Crystals that contain magnesium: calculated minimum direct gaps

The values in the table below are the minimum direct gaps of 7 crystals that contain magnesium, calculated with HSE06 using VASP 6.6.1. I should add that the structures used here had already been relaxed with PBE. The mean atomic mass in the table is not a result of the calculations but follows directly from the formula.

| crystal | mean atomic mass (u) | minimum direct gap (eV) |
|---|---|---|
| Mg3ZnO4 (C2/m) | 25.29 | 5.242 |
| Mg2ZrSiO6 (R3) | 26.39 | 6.398 |
| Mg3CdO4 (Pm-3m) | 31.17 | 4.488 |
| Mg2HfTiO6 (Pmm2) | 37.10 | 4.539 |
| MgZnCd2S4 (Pmmm) | 55.34 | 1.401 |
| MgCdSeS (Pmm2) | 61.94 | 2.546 |
| MgZn3HgTe5 (R3m) | 105.90 | 1.166 |

- The largest minimum direct gap belongs to Mg2ZrSiO6 and the smallest minimum direct gap belongs to MgZn3HgTe5, with values of 6.398 eV and 1.166 eV.
- The mean atomic mass tends to move opposite to the minimum direct gap, in the sense that crystals whose minimum direct gap is larger mostly have a lower mean atomic mass.
- An example that does not follow the pattern is Mg2ZrSiO6, whose minimum direct gap of 6.398 eV exceeds the 5.242 eV of Mg3ZnO4, while the mean atomic mass of Mg2ZrSiO6 (26.39 u) is higher than that of Mg3ZnO4 (25.29 u).